Crystals of space group Cm that contain phosphorus compared by volume per atom and formation energy

This table gives the volume per atom and formation energy of 10 crystals of space group Cm that contain phosphorus. The figures were calculated, using PET-OMat-S within UPET. The mean atomic mass in the table is not a calculated result. It follows directly from the chemical formula.

```
crystal	volume per atom (Å³)	formation energy (eV/atom)	mean atomic mass (u)
Al5In3Sb4As2P2	28.00	-0.2281	74
Ga2In2BiP3	26.37	-0.1554	84
Ga2In2SbP3	25.73	-0.2153	73
Al2InAs2P	24.32	-0.4215	58
Ga2In2AsP3	24.25	-0.2927	67
AlGaAsP	22.20	-0.4551	51
Ga3AsP2	21.79	-0.3841	58
Al2In2BP5	20.62	-0.2798	45
Ta4AsP3	16.32	-0.8187	111
Al3B3P2N4	10.92	-0.6663	19
```

As a general trend, a crystal with a higher formation energy tends to have a larger volume per atom too. One case running against this is Al2In2BP5, whose formation energy (-0.2798 eV/atom) exceeds that of Al2InAs2P (-0.4215 eV/atom) while its volume per atom (20.62 Å³) is smaller than that of Al2InAs2P (24.32 Å³). The volume per atom ranges from 10.92 Å³ for Al3B3P2N4 up to 28.00 Å³ for Al5In3Sb4As2P2.